## Calculated density and minimum direct gap of crystals that contain zinc

For 14 crystals that contain zinc, the density and minimum direct gap were calculated with PBEsol, using VASP. The table collects the results. The mean atomic mass is not a calculated result. It follows directly from the formula.

\begin{tabular}{lrrrr}
\hline
crystal & structure & density (g/cm³) & minimum direct gap (eV) & mean atomic mass (u) \\
\hline
Zn2CdHgTe4 & P3m1 & 6.366 & 0.3 & 119.3 \\
ZnCd4Te5 & R3m & 5.813 & 0.6 & 115.3 \\
Zn4CdTe5 & R3m & 5.767 & 0.9 & 101.2 \\
Zn2Be2Te3S & Cm & 5.174 & 1.3 & 70.5 \\
Zn3BeSe4 & R3m & 5.138 & 1.6 & 65.1 \\
SrHf2ZnO6 & P4/mmm & 7.493 & 0.5 & 60.6 \\
KZnAs & P-6m2 & 3.816 & 0.4 & 59.8 \\
Zn4SeS3 & Pmm2 & 4.535 & 1.7 & 54.6 \\
MgZn5S6 & P3m1 & 3.808 & 2.2 & 45.3 \\
MgZn4S5 & R3m & 3.730 & 2.2 & 44.6 \\
MgZn7O8 & C2/m & 6.520 & 1.2 & 38.1 \\
ZnSe2O5 & C2/c & 4.762 & 3.2 & 37.9 \\
Zn2Al2O5 & P6\_3/mmc & 4.774 & 2.0 & 29.4 \\
Mg2ZnO3 & P6\_3mc & 3.780 & 2.0 & 27.0 \\
\hline
\end{tabular}

As a rule, though not without exceptions, a higher density goes with a smaller minimum direct gap in this table. Compare Zn2Be2Te3S with KZnAs: a higher density for Zn2Be2Te3S (5.174 g/cm³ against 3.816 g/cm³) comes with a larger minimum direct gap (1.3 eV against 0.4 eV). ZnSe2O5 and Mg2ZnO3 also break the trend. The density of ZnSe2O5 is higher (4.762 g/cm³ vs. 3.780 g/cm³), but its minimum direct gap is larger (3.2 eV vs. 2.0 eV). The highest density belongs to SrHf2ZnO6 (7.493 g/cm³), the lowest density to MgZn4S5 (3.730 g/cm³).